We run SIESTA 5.4.2 with optB88-vdW on 7 crystals of space group Pmmm that contain nickel and report their calculated density, lattice parameter a, density of states near the Fermi level and lattice parameter b in the table.

| crystal | density (g/cm³) | a (Å) | DOS within 0.2 eV of the Fermi level (states/eV per atom) | b (Å) |
|---|---|---|---|---|
| NiPtRu2 | 13.8 | 2.690 | 1.54 | 3.8049 |
| ZnNi2Re | 12.3 | 2.585 | 0.79 | 3.6920 |
| FeCoNiPt | 12.3 | 3.643 | 0.74 | 3.6599 |
| TaGaNi3Cu3 | 10.1 | 3.749 | 0.95 | 3.9540 |
| ZnFeNi2 | 8.6 | 2.588 | 0.68 | 3.3833 |
| Fe3Co3Ni2 | 8.6 | 3.447 | 0.92 | 3.5639 |
| TiZnNi2 | 7.6 | 2.971 | 0.81 | 2.9902 |

The table places NiPtRu2 at the top in density, with 13.8 g/cm³, and TiZnNi2 at the bottom, with 7.6 g/cm³. Where the lattice parameter b is larger, the density is usually higher too. TaGaNi3Cu3 and ZnNi2Re run against this tendency: TaGaNi3Cu3 has the larger lattice parameter b of the two (3.9540 Å against 3.6920 Å), yet its density, 10.1 g/cm³, is lower than that of ZnNi2Re, 12.3 g/cm³.